## Drude plasma energy, electron mean free path at 300 K and longitudinal speed of sound for crystals with the hcp structure: calculated values

The following table holds calculated values of the Drude plasma energy, electron mean free path at 300 K and longitudinal speed of sound for 8 crystals with the hcp structure. The calculations were done with r2SCAN in the unnamed plane-wave code.

```
crystal,Drude plasma energy (eV),electron mean free path at 300 K (nm),longitudinal speed of sound (km/s)
Ru,8.988,9,7.08
Mg,7.334,27,6.27
Li,6.749,12,6.07
Os,8.616,8,5.97
Sc,3.785,2,5.55
Zr,4.043,4,4.81
Na,6.110,49,3.38
Lu,4.089,2,2.95
```

Of all crystals listed, Ru has the highest longitudinal speed of sound, at 7.08 km/s, and Lu the lowest, at 2.95 km/s. Where the Drude plasma energy is higher, the longitudinal speed of sound is mostly higher too.

This does not hold for Na and Sc. The Drude plasma energy of Na is higher (6.110 eV against 3.785 eV), but its longitudinal speed of sound is lower, at 3.38 km/s against 5.55 km/s. A clear difference in longitudinal speed of sound (4.81 km/s against 2.95 km/s) is found between Zr and Lu, even though their Drude plasma energies (4.043 eV and 4.089 eV) are close.